The table lists the densities of states near the Fermi level of 20 crystals that contain silicon, calculated with LDA in VASP 6.6.1. The calculations were carried out on structures relaxed with r2SCAN. The mean atomic mass in the table was obtained directly from the formula and not from the calculations.

| crystal | DOS within 0.2 eV of the Fermi level (states/eV per atom) | mean atomic mass (u) |
|---|---|---|
| Si5C3 (Cmm2) | 0.36 | 22 |
| TiSi2 (Fddd) | 0.38 | 35 |
| SrScSi4 (I-4m2) | 0.38 | 41 |
| Al3Co4Si (R3) | 0.82 | 43 |
| Si3GeSn2C4 (R3m) | 0.11 | 44 |
| TiMoSiC (R3m) | 0.78 | 46 |
| Si3Ge4C (P3m1) | 0.11 | 48 |
| TiSiGe (Fdd2) | 0.38 | 50 |
| Ni3Si (Cu3Au type) | 0.55 | 51 |
| TiNiSiGe (Pmn2_1) | 0.32 | 52 |
| ZrNi2Si2 (I4/mmm) | 0.58 | 53 |
| Ti3WSi4 (Pmm2) | 0.53 | 55 |
| Nb2SiC (R-3m) | 0.65 | 56 |
| ZrTiSi2Ge2 (C2) | 0.37 | 57 |
| ZrTiPd2Si4 (Pm) | 0.31 | 58 |
| TiTaSi2Ge2 (C2) | 0.30 | 72 |
| IrSi2 (fluorite) | 0.35 | 83 |
| W2Si3Ge (Amm2) | 0.11 | 87 |
| ZrHf3Si3Ge (Pm) | 0.28 | 98 |
| Ta2SiC (R-3m) | 0.65 | 100 |

The density of states near the Fermi level and the mean atomic mass did not follow each other in any evident way.